The following table gives calculated values of change in volume per atom and maximum atomic spin moment for 10 point defects in crystals that contain silicon. All calculations used r2SCAN and were run in the unnamed plane-wave code.

| crystal | crystal structure | defect | change in volume (%) | max. spin moment of an atom (μB) |
|---|---|---|---|---|
| Y2Si2O7 | C2/m | Fe-doped, cell of 33 atoms | 1.661 | 3.1 |
| Mg2SiO4 | P-3m1 | 25% In | 4.030 | 0.3 |
| Si3N4 | P31c | Mg-doped, cell of 28 atoms | 3.275 | 0.5 |
| SiGe5N8 | Cc | C-doped, cell of 28 atoms | 0.835 | 0.5 |
| ZnAg2SiTe4 | I-4 | 12.5% Sb | 1.283 | 0.1 |
| Si | Cmcm | Mo-doped, cell of 36 atoms | 1.152 | 1.4 |
| Fe11Si5 | Pm-3m | 20% Sb | 10.669 | 2.9 |
| BaSi2 | Pnma | W-doped, cell of 24 atoms | -0.238 | 1.8 |
| ZrSiO4 | I4_1/a | Sb-doped, cell of 48 atoms | 2.924 | 0.2 |
| SiO2 | P4_12_12 | 6.25% C | 4.248 | 1.0 |

The largest change in volume per atom in the table belongs to Fe11Si5 with 20% Sb, with 10.669 %. The smallest belongs to W-doped BaSi2, with -0.238 %. Plotting the change in volume per atom against the maximum atomic spin moment for these entries gives no recognizable trend.